## Calculated maximum gap near the Fermi level, distance to the site's neighbours and substitution energy for gallium-doped crystals that contain carbon

The rows hold 17 gallium-doped crystals that contain carbon. Their maximum gap near the Fermi level, distance to the site's neighbours and substitution energy are calculated values, obtained with PBEsol in VASP 6.6.1.

\begin{tabular}{lrrrrr}
\hline
crystal & crystal structure & defect & max. gap near the Fermi level (eV) & mean distance to neighbours (Å) & substitution energy (eV) \\
\hline
Si2PbC3 & P3m1 & Ga-doped, cell of 36 atoms & 0.236 & 2.068 & 1.172 \\
SiPbC2 & P3m1 & Ga-doped, cell of 36 atoms & 0.339 & 2.110 & 0.958 \\
HfSiC2 & P3m1 & Ga-doped, cell of 36 atoms & 0.578 & 2.094 & 1.925 \\
MnCO3 & R-3c & Ga-doped, cell of 40 atoms & 0.811 & 2.217 & 1.293 \\
SnC & P3m1 & Ga-doped, cell of 30 atoms & 0.882 & 2.068 & 0.271 \\
HfTiSi2C4 & P3m1 & Ga-doped, cell of 32 atoms & 0.888 & 2.062 & 2.034 \\
Si5PbC6 & Cm & Ga-doped, cell of 24 atoms & 0.931 & 2.032 & 1.813 \\
ZrSiC2 & R3m & Ga-doped, cell of 28 atoms & 1.000 & 2.133 & 1.595 \\
Si5SnC6 & Pm & Ga-doped, cell of 24 atoms & 1.043 & 2.011 & 2.245 \\
Si2CO2 & – & Ga-doped, sheet, cell of 20 atoms & 1.615 & 1.922 & 3.091 \\
SiC & P6\_3mc & Ga-doped, cell of 32 atoms & 1.835 & 1.989 & 2.547 \\
C & diamond & Ga-doped, cell of 54 atoms & 2.965 & 1.790 & 8.250 \\
CaCdC2O6 & R-3 & Ga-doped, cell of 40 atoms & 3.382 & 1.760 & 2.826 \\
GeC3O8 & C2 & Ga-doped, cell of 24 atoms & 4.213 & 1.821 & -1.507 \\
Na2MgC2O6 & R-3 & Ga-doped, cell of 44 atoms & 4.366 & 1.753 & 3.151 \\
SiCO4 & C222\_1 & Ga-doped, cell of 24 atoms & 5.815 & 1.805 & 0.237 \\
CO2 & P3\_121 & Ga-doped, cell of 27 atoms & 5.941 & 1.804 & -0.891 \\
\hline
\end{tabular}

The distance to the site's neighbours of Ga-doped MnCO3 is the largest here, at 2.217 Å. That of Ga-doped Na2MgC2O6 is the smallest, at 1.753 Å. Where the distance to the site's neighbours is larger, the maximum gap near the Fermi level is mostly smaller. Ga-doped ZrSiC2 and Ga-doped Si2PbC3 go against this. Ga-doped ZrSiC2 has the larger distance to the site's neighbours (2.133 Å against 2.068 Å) but the larger maximum gap near the Fermi level (1.000 eV against 0.236 eV). A further exception: Ga-doped SiCO4 has a larger distance to the site's neighbours than Ga-doped CaCdC2O6 (1.805 Å vs. 1.760 Å), but its maximum gap near the Fermi level is larger (5.815 eV vs. 3.382 eV).